We computed the formation energy, band gap, density and volume per atom of 15 crystals that contain barium at the HSE06 level in the unnamed plane-wave code, and the table gathers the values.

```
crystal      structure  formation energy (eV/atom)  band gap (eV)  density (g/cm³)  volume per atom (Å³)
Ba2Sc3GaO8          P3                       -3.03           4.78            3.911                 18.42
BaNiF6            R-3m                       -2.63           4.21            4.678                 13.76
BaReF6            R-3m                       -3.01           4.06            5.956                 15.25
Ba3Lu2O6        I4/mmm                       -3.07           3.89            7.183                 18.03
BaSrZn2O4         Amm2                       -2.11           3.81            5.931                 14.69
Ba4SrO5           I4/m                       -2.58           3.47            5.852                 20.34
Ba4PbO5           I4/m                       -2.22           3.07            6.809                 20.40
BaMg2As2         P-3m1                       -1.10           1.68            4.134                 26.98
BaSr2CaSb2O       I4mm                       -1.69           1.51            4.646                 31.26
BaSrCa2Sb2O       Imm2                       -1.71           1.35            4.479                 29.91
Ba3Co             Cmmm                        0.48           0.00            4.052                 48.25
Ba6AlGaO10       I-42m                       -2.40           0.00            5.866                 16.99
KBaTi2O6         Fm-3m                       -2.71           0.00            4.957                 12.33
BaIn2AuGe         I4mm                       -0.55           0.00            8.142                 25.97
BaNaTa2O6       P4/mmm                       -2.84           0.00            7.924                 12.96
```

- As a rule, though not a strict one, the formation energy increases along with the volume per atom.
- One exception is given by Ba2Sc3GaO8 and BaNiF6: the volume per atom is larger for Ba2Sc3GaO8 (18.42 Å³) than for BaNiF6 (13.76 Å³), while the formation energy is lower for Ba2Sc3GaO8 (-3.03 eV/atom) than for BaNiF6 (-2.63 eV/atom).
- A second exception is Ba3Lu2O6, which has a larger volume per atom than KBaTi2O6 (18.03 Å³ against 12.33 Å³), yet its formation energy is lower than that of KBaTi2O6 (-3.07 eV/atom against -2.71 eV/atom).
- Looking at the formation energy, the largest value belongs to Ba3Co (0.48 eV/atom) and the smallest to Ba3Lu2O6 (-3.07 eV/atom).
- Averaged over the 10 crystals that contain oxygen, the formation energy is -2.44 eV/atom. For the remaining crystals it is -1.36 eV/atom.